The table lists the gap between filled and empty levels and defect formation energy of 10 point defects in crystals that contain zinc, calculated with PBE in SIESTA 5.4.2.

\begin{tabular}{lrrrr}
\hline
crystal & crystal structure & defect & gap between filled and empty levels (eV) & defect formation energy (eV) \\
\hline
Zn5CdSe2S4 & P3m1 & Cd-on-S antisite (site 4 of 4), cell of 36 atoms & 0.000 & 5.39 \\
MgZnTe2 & P3m1 & Zn vacancy (site 2 of 2), cell of 31 atoms & 0.000 & 2.33 \\
Zn2GeSnN4 & Pc & N vacancy (site 1 of 4), cell of 31 atoms & 0.000 & 2.08 \\
ZnCdO2 & Cm & Zn vacancy (site 3 of 3), cell of 35 atoms & 0.000 & 5.57 \\
Mg2ZnCdTe4 & P3m1 & Li interstitial, cell of 33 atoms & 0.000 & 0.28 \\
Zn2SeS & P-4m2 & Zn interstitial, cell of 33 atoms & 0.040 & 3.47 \\
ZnCd4Te3S2 & R3m & S-on-Te antisite (next to 3 Cd and 1 Zn), cell of 30 atoms & 0.157 & -0.77 \\
MgZn4O5 & R3m & O vacancy (site 4 of 5), cell of 29 atoms & 1.286 & 4.35 \\
ZnSiO3 & Imm2 & Si-on-Zn antisite, cell of 30 atoms & 1.537 & 1.63 \\
MgZnO2 & R-3m & Zn-on-Mg antisite, −1.6\% biaxial strain in the (0001) plane, cell of 28 atoms & 2.326 & 2.70 \\
\hline
\end{tabular}

The 4 crystals that contain oxygen have a mean gap between filled and empty levels of 1.287 eV, while the others have one of 0.033 eV. No clear connection between the gap between filled and empty levels and the defect formation energy can be seen in this table.

The defect energies are for neutral defects, with atoms exchanged with the pure elements.